Table of band gap, density and volume per atom for crystals of two elements

The 10 crystals of two elements below are listed with their band gap, density and volume per atom, computed by r2SCAN in VASP.

\begin{tabular}{lrrr}
\hline
crystal & band gap (eV) & density (g/cm³) & volume per atom (Å³) \\
\hline
Zr3O (Cu3Au type) & 0.0 & 6.59 & 18.3 \\
BN (R3m) & 4.8 & 2.23 & 9.2 \\
CsH (I4mm) & 2.9 & 3.42 & 32.5 \\
TeSe3 (Cu3Au type) & 0.0 & 6.81 & 22.2 \\
ZrP3 (I4/mmm) & 0.0 & 4.70 & 16.3 \\
AlSe2 (P6/mmm) & 0.0 & 4.77 & 21.5 \\
Pt3Te4 (R-3m) & 0.0 & 10.60 & 24.5 \\
SiO2 (P6\_222) & 6.3 & 2.44 & 13.6 \\
CsCl (rock salt) & 5.5 & 3.25 & 43.0 \\
CdI2 (CdI2 type) & 2.8 & 5.31 & 38.2 \\
\hline
\end{tabular}

The table shows a broad inverse relation between density and band gap: a higher density usually accompanies a smaller band gap. The trend does not hold for CdI2 relative to ZrP3: density 5.31 g/cm³ against 4.70 g/cm³, band gap 2.8 eV against 0.0 eV. The crystal with the higher density thus has the larger band gap.